Using the unnamed code with r2SCAN+rVV10, I calculated the bulk modulus and volume per atom of 12 crystals that contain tellurium, and these are the values. Only the mean atomic mass is not a calculated quantity here, since it follows from the formula.

```
crystal            bulk modulus (GPa)  volume per atom (Å³)  mean atomic mass (u)
ZrTe5 (Cmcm)                       25                33.953                 121.5
HfTe5 (Cmcm)                       25                33.657                 136.1
Ga2Te2S (Cc)                       32                28.686                  85.3
Sc4GeTe7 (P-3m1)                   32                29.455                  95.5
Ge3Sn5Te4 (Cm)                     33                32.655                 110.2
VTe2 (P6_3/mmc)                    33                26.183                 102.0
GeTe (R3m)                         37                27.126                 100.1
MoTe2 (CdI2 type)                  38                25.785                 117.0
Sn3TeSeS (P3m1)                    39                27.654                  99.1
ZrWTe2S2 (P-6m2)                   42                22.641                  99.1
ReTeS (R3m)                        46                20.986                 115.3
Sr2CuTeO6 (I4/m)                  139                12.408                  46.2
```

Broadly, the volume per atom falls as the bulk modulus rises across the table, though not in every case. Compared with Ga2Te2S, Ge3Sn5Te4 has a higher bulk modulus (33 GPa against 32 GPa) and still a volume per atom that is larger (32.655 Å³ against 28.686 Å³).